## Debye temperature, mean nearest-neighbour distance and longitudinal speed of sound, crystals that contain indium

Calculated Debye temperature, mean nearest-neighbour distance and longitudinal speed of sound of 10 crystals that contain indium. Method PET-MAD-S 1.6, program UPET.

| crystal | structure | elastic Debye temperature (K) | mean nearest-neighbour distance (Å) | longitudinal speed of sound (km/s) |
|---|---|---|---|---|
| In2BiSbTe4 | C2/m | 157 | 3.167 | 2.780 |
| GaInSb2 | R-3m | 206 | 2.915 | 3.489 |
| In8CuAg3 | C222 | 157 | 2.859 | 3.053 |
| AlInBi2 | R3m | 182 | 2.796 | 3.230 |
| Al2Ga3In3Sb8 | Cm | 225 | 2.700 | 3.844 |
| In2Au2SeS3 | C2 | 155 | 2.408 | 2.447 |
| InB2Sb3 | Imm2 | 320 | 2.378 | 4.687 |
| Y3ScGaInN6 | Cm | 415 | 2.238 | 6.147 |
| InAlN2 | P3m1 | 554 | 1.951 | 7.182 |
| Al3GaInN5 | R3m | 673 | 1.920 | 8.138 |

Mean nearest-neighbour distance is largest for In2BiSbTe4 (3.167 Å) and smallest for Al3GaInN5 (1.920 Å). Crystals with a larger mean nearest-neighbour distance mostly have a lower longitudinal speed of sound. An exception is GaInSb2: its mean nearest-neighbour distance is larger than that of In2Au2SeS3 (2.915 Å against 2.408 Å), yet its longitudinal speed of sound is higher (3.489 km/s against 2.447 km/s).